Formation energy and lattice parameter a of crystals of space group P3m1 that contain antimony

Computed with MACE-MPA-0+D3(BJ) (MACE): formation energy and lattice parameter a for 16 crystals of space group P3m1 that contain antimony.

```
crystal     formation energy (eV/atom)   a (Å)
AlIn3Sb4                        −0.043  4.5448
AlGaInSb3                       −0.066  4.4268
Al5InSb6                        −0.069  4.3830
Al2GaSb3                        −0.096  4.3400
AlGa2Sb3                        −0.103  4.3363
ScGaIn2Sb4                      −0.117  4.5162
In6SbAs2P3                      −0.133  4.2974
BiSb5Te6                        −0.135  4.3115
In6SbAs5                        −0.146  4.3791
BiSbTe2                         −0.164  4.2888
CuSbPBr                         −0.165  3.7103
Zn2SbI                          −0.174  4.4211
Al2SbP                          −0.257  4.0519
Ga6SbAs5                        −0.265  4.0559
BiSb5Se6                        −0.283  4.1183
Al6SbAs5                        −0.353  4.0477
```

AlIn3Sb4 has the largest lattice parameter a (4.5448 Å), CuSbPBr the smallest (3.7103 Å). A higher formation energy usually goes with a larger lattice parameter a. In6SbAs2P3 breaks the pattern relative to Zn2SbI, with a higher formation energy (−0.133 eV/atom vs −0.174 eV/atom) but a smaller lattice parameter a (4.2974 Å vs 4.4211 Å).